**Calculated maximum shift of a host atom, defect formation energy and outward shift of the neighbours of barium vacancies**

All entries in the table come from PBEsol calculations in Quantum ESPRESSO 7.5 and give the maximum shift of a host atom, defect formation energy and outward shift of the neighbours of 7 barium vacancies.

| crystal | crystal structure | defect | max. shift of a host atom (Å) | defect formation energy (eV) | mean outward shift of neighbours (Å) |
|---|---|---|---|---|---|
| BaCl2 | Pnma | Ba vacancy, cell of 23 atoms | 2.15 | 0.89 | 0.0 |
| BaSrZrNbO6 | F-43m | Ba vacancy, cell of 39 atoms | 0.08 | 2.59 | 0.1 |
| BaSe | rock salt | Ba vacancy, cell of 31 atoms | 0.13 | 2.76 | 0.1 |
| Ba2CuBrO2 | R-3m | Ba vacancy, cell of 23 atoms | 0.40 | 6.46 | 0.4 |
| BaZrO3 | cubic perovskite | Ba vacancy, cell of 34 atoms | 0.15 | 8.66 | 0.1 |
| BaSnO3 | cubic perovskite | Ba vacancy, cell of 39 atoms | 0.13 | 9.03 | 0.1 |
| Ba3TiMoO8 | R3m | Ba vacancy (10-fold site), cell of 25 atoms | 0.15 | 9.17 | 0.0 |

The table shows no clear relation between maximum shift of a host atom and outward shift of the neighbours. Each defect is neutral, and its energy assumes that atoms are exchanged with the pure elements.